### Mean nearest-neighbour distance, band gap and density of crystals of space group P4/mmm that contain chlorine

This entry collects calculated values of the mean nearest-neighbour distance, band gap and density for 17 crystals of space group P4/mmm that contain chlorine. All calculations were carried out in GPAW 26.7.0 at the PBEsol level.

```
crystal     mean nearest-neighbour distance (Å)  band gap (eV)  density (g/cm³)
TlPbI2Cl                                 3.1679            1.0             5.48
CsAgCl2                                  3.1281            1.4             4.15
CsSnIBrCl                                3.1045            0.0             4.11
CsSnBr2Cl                                3.0560            0.2             4.02
RbAgCl2                                  2.9857            1.3             4.06
Cs2InBiCl6                               2.9283            0.0             3.96
KAgCl2                                   2.8834            1.2             3.72
RbSn2PCl6                                2.8626            0.0             3.14
Cs2TlAgCl6                               2.8060            0.0             4.53
CsTlGe2Cl6                               2.7830            0.5             4.19
CaMgCl4                                  2.7731            3.2             2.54
NaAgCl2                                  2.7428            1.1             4.04
Cs4WSnCl12                               2.6778            0.0             3.90
RbZr2PCl6                                2.6752            0.0             3.43
Cs2GaAgCl6                               2.6622            0.0             4.12
RbTi2PCl6                                2.6205            0.0             3.03
TaClO2                                   2.0660            1.1             5.60
```

Of all entries, the density is highest for TaClO2 and lowest for CaMgCl4, the values being 5.60 g/cm³ and 2.54 g/cm³ respectively. No consistent relation between the mean nearest-neighbour distance and the density can be seen in these data. Going down the group in the series NaAgCl2 4.04 g/cm³, KAgCl2 3.72 g/cm³, RbAgCl2 4.06 g/cm³, CsAgCl2 4.15 g/cm³, the density neither rises nor falls consistently.